## Surface energy, mean nearest-neighbour distance and minimum direct gap of films that contain oxygen from calculation

For 15 films that contain oxygen, we calculated the surface energy, mean nearest-neighbour distance and minimum direct gap with PBEsol, using VASP. The results are given below.

```
crystal,crystal structure,film,surface energy (J/m²),mean nearest-neighbour distance (Å),minimum direct gap (eV)
Si2N2O(010),Cmc2_1,11.0 Å,2.187,1.6548,3.2
ZrO2(001),rutile,4.8 Å,2.174,2.0021,2.5
SiO2(010),Pna2_1,14.1 Å,2.034,1.6027,3.8
HfO2(100),P4_2/nmc,16.0 Å,1.419,2.0353,3.7
SrLaGaO4(100),I4mm,5.8 Å,1.227,2.0761,2.3
CaTiO3(100),Pnma,8.2 Å,1.130,1.9563,2.3
YNbO4(100),P2_1,5.1 Å,0.995,1.9685,2.9
Y3AlO6(010),Cm,3.5 Å,0.938,1.9723,3.0
MgZnCdO3(11-20),P3m1,10.0 Å,0.926,1.9662,1.2
Mg3Zn2O5(010),Immm,6.4 Å,0.909,2.1005,2.4
ScInO3(001),C2/m,6.6 Å,0.740,2.0936,2.9
AlGaHgO4(11-20),R3m,6.3 Å,0.568,1.8799,1.7
HfGeO4(010),P2_1/m,7.8 Å,0.555,1.8115,4.0
BiPO4(001),Cmcm,7.2 Å,0.361,1.6730,4.1
CsAuO(100),Cmcm,11.6 Å,0.218,2.2980,1.3
```

Si2N2O(010) has the highest surface energy in the table, and CsAuO(100) has the lowest surface energy. Ordering the crystals by surface energy does not produce a recognizable trend in the mean nearest-neighbour distance. Although their surface energy is almost equal, at 2.187 J/m² for Si2N2O(010) and 2.174 J/m² for ZrO2(001), the two differ clearly in mean nearest-neighbour distance: 1.6548 Å against 2.0021 Å.